We tabulate the ionisation energy and electron affinity for 9 films that contain oxygen. Every entry was calculated. The method is r2SCAN, and the program is VASP 6.6.1. The crystal structures were relaxed beforehand with PBEsol.

```
crystal            crystal structure                     film  ionisation energy (eV)  electron affinity (eV)
Mg2ZnO3(001)                  I4/mmm                   19.0 Å                     4.6                     1.8
TiO2(10-11)                   P3_121                    7.8 Å                     8.3                     4.4
MgO(001)                   rock salt                    8.4 Å                     5.5                     1.2
Y2Si3N4O3(100)               P-42_1m                    7.6 Å                     4.5                     2.8
ZrHfO4(110)                   I4_1/a                    7.1 Å                     6.1                     2.0
HfTiO4(100)                     C2/m                   10.0 Å                     6.3                     3.9
Ba2CuP2Se2O6(001)                  –  13 Å, Se at the surface                     6.1                     6.1
TaInO4(010)                     P2/c                   17.4 Å                     7.3                     3.5
SnO2(100)                   P4_2/mnm                   11.9 Å                     8.5                     6.5
```

- SnO2(100) has the largest electron affinity in the table, at 6.5 eV. MgO(001) has the smallest, at 1.2 eV.
- The electron affinity mostly grows with the ionisation energy. A few crystals may break this pattern.
- Compare TaInO4(010) with Ba2CuP2Se2O6(001). The ionisation energy is higher for TaInO4(010), at 7.3 eV against 6.1 eV. The electron affinity of TaInO4(010), 3.5 eV, is nevertheless smaller than that of Ba2CuP2Se2O6(001), 6.1 eV.